## Computed density and mean nearest-neighbour distance, crystals that contain cadmium

For 10 crystals that contain cadmium, the table shows density and mean nearest-neighbour distance. These are results of rSCAN calculations run in VASP. Unlike the other columns, mean atomic mass follows from the formula alone.

```
crystal           structure  density (g/cm³)  mean nearest-neighbour distance (Å)  mean atomic mass (u)
ZnCdTeSe               P3m1            5.542                               2.6087                  96.1
MnCdTe2                 R3m            5.201                               2.7736                 105.6
CdHgTeSe                R3m            6.680                               2.7223                 129.9
Na2Cd3Te4             P-43m            4.769                               2.9191                  99.3
MnCdSe2                 R3m            4.954                               2.5715                  81.3
RbCdBr3    cubic perovskite            4.347                               2.9825                  87.5
ZnCdSe2                P3m1            5.413                               2.5079                  83.9
MgCdO2               P4/mmm            6.050                               2.2622                  42.2
CdO               rock salt            8.125                               2.3587                  64.2
RbCdSb               P4/nmm            5.098                               3.2256                 106.5
```

At the top of the range in density stands CdO, with 8.125 g/cm³. At the bottom stands RbCdBr3, with 4.347 g/cm³. Crystals with a larger mean nearest-neighbour distance mostly have a lower density. Not every pair follows the tendency. CdHgTeSe has a larger mean nearest-neighbour distance than ZnCdSe2 (2.7223 Å and 2.5079 Å), but its density is higher (6.680 g/cm³ and 5.413 g/cm³).